Calculated net spin moment per atom, work function and surface energy of films with (001) faces

For 14 films with (001) faces, the net spin moment per atom, work function and surface energy were calculated with PBE, using GPAW. The values are collected below.

| crystal | crystal structure | film | net moment per atom (μB) | work function (eV) | surface energy (J/m²) |
|---|---|---|---|---|---|
| CeFeNiSi(001) | Cmcm | 4.0 Å | 0.061 | 3.85 | 1.543 |
| Fe2CuAuBi2(001) | P-4m2 | 15.2 Å | 0.872 | 3.86 | 0.449 |
| Fe(001) | bcc | 12.7 Å | 2.457 | 3.88 | 2.546 |
| MnSi(001) | P2_13 | 6.8 Å | 0.864 | 4.27 | 2.057 |
| MnFe2Co2(001) | C2/m | 13.6 Å | 2.285 | 4.28 | 2.548 |
| Fe2Ni3(001) | Immm | 19.0 Å | 1.466 | 4.46 | 2.351 |
| Ni3Pd2(001) | Immm | 20.3 Å | 0.560 | 4.63 | 1.539 |
| MnTe2(001) | Pa-3 | 10.1 Å | 1.112 | 4.65 | 0.327 |
| MnFe2CoNi2(001) | P2/m | 6.1 Å | 2.054 | 4.77 | 1.873 |
| Co3Ir2(001) | Immm | 19.4 Å | 1.079 | 4.86 | 2.751 |
| FeNi(001) | P2/m | 22.6 Å | 1.655 | 4.90 | 1.990 |
| FeCoNi(001) | P2/m | 6.1 Å | 1.720 | 4.95 | 2.052 |
| VO2(001) | rutile | 4.3 Å | 0.111 | 4.96 | 1.430 |
| Co2Ir(001) | C2/c | 8.3 Å | 1.277 | 5.16 | 2.214 |

The work function ranges from 3.85 eV for CeFeNiSi(001) up to 5.16 eV for Co2Ir(001). In this table the work function and the net spin moment per atom show no clear relation. For CeFeNiSi(001) the work function is 3.85 eV and the net spin moment per atom 0.061 μB. For Fe(001) the work function is about the same, 3.88 eV, but the net spin moment per atom is 2.457 μB. The mean work function is 4.80 eV for the 5 crystals that contain cobalt and 4.38 eV for those that do not.